**Crystals of three elements: band gap and electronic permittivity**

For each of 15 crystals of three elements, the table shows the band gap and electronic permittivity. These figures were computed with LDA, using Quantum ESPRESSO. The structures come from an earlier relaxation with PBE.

```
crystal         structure  band gap (eV)  electronic relative permittivity
KNO3                  R3m          2.872                             2.173
RbBrO3                R3m          3.933                             2.749
ScAl3O6             P-3m1          3.972                             3.730
MgZnO2                R3m          1.576                             3.912
BaZrO3   cubic perovskite          3.053                             4.923
CaHI             P6_3/mmc          2.506                             5.198
HfTiO4              I-4m2          2.170                             5.430
Li2PdO2              Immm          1.067                             5.497
YAuO2            P6_3/mmc          2.668                             5.540
Si2GeN4               R3m          2.374                             5.841
SrTiO3   cubic perovskite          1.759                             6.354
Li2ZrN2             P-3m1          1.636                             7.689
LiNbO2           P6_3/mmc          1.602                             8.609
Al3As2P             I-4m2          1.378                             9.413
ZrPtGe       half-Heusler          1.188                            18.165
```

In most pairs of crystals, the one with the higher electronic permittivity has the smaller band gap. YAuO2 and MgZnO2 go against this. Although YAuO2 has the higher electronic permittivity of the two (5.540 and 3.912), its band gap of 2.668 eV is larger than the 1.576 eV of MgZnO2.